# Calculated shear modulus, minimum optical phonon frequency and density for crystals that contain niobium

For 9 crystals that contain niobium, the shear modulus, minimum optical phonon frequency and density were calculated with PET-MAD-S 1.6 in UPET. The results are given below.

| crystal | structure | shear modulus (GPa) | min. optical phonon at Γ (cm⁻¹) | density (g/cm³) |
|---|---|---|---|---|
| ZrTiNb2N4 | C2/m | 126.15 | 59 | 7.3 |
| Ta3Nb2C5 | C2/m | 125.74 | 16 | 11.7 |
| Ta2NbSiC4 | P3m1 | 88.01 | 74 | 8.4 |
| TaNbMoSi6 | P2 | 146.94 | 155 | 7.1 |
| TaNb6N7 | R-3m | 79.09 | -65 | 9.2 |
| Ta2Nb2Mo2C3 | C2/m | 100.14 | 115 | 10.7 |
| Ta2Nb2CN3 | Cmmm | 130.46 | 80 | 11.4 |
| HfNb2V2N5 | R3m | 101.73 | 87 | 8.7 |
| Ti3Nb3Ga2 | Pmm2 | 47.31 | 78 | 7.0 |

In this set, the minimum optical phonon frequency does not follow the density in any clear way. A mean density of 10.6 g/cm³ is found for the 4 crystals that contain carbon. The other crystals average 7.9 g/cm³. Negative entries in the phonon table denote imaginary frequencies. Their presence shows that the structure is not stable in this form.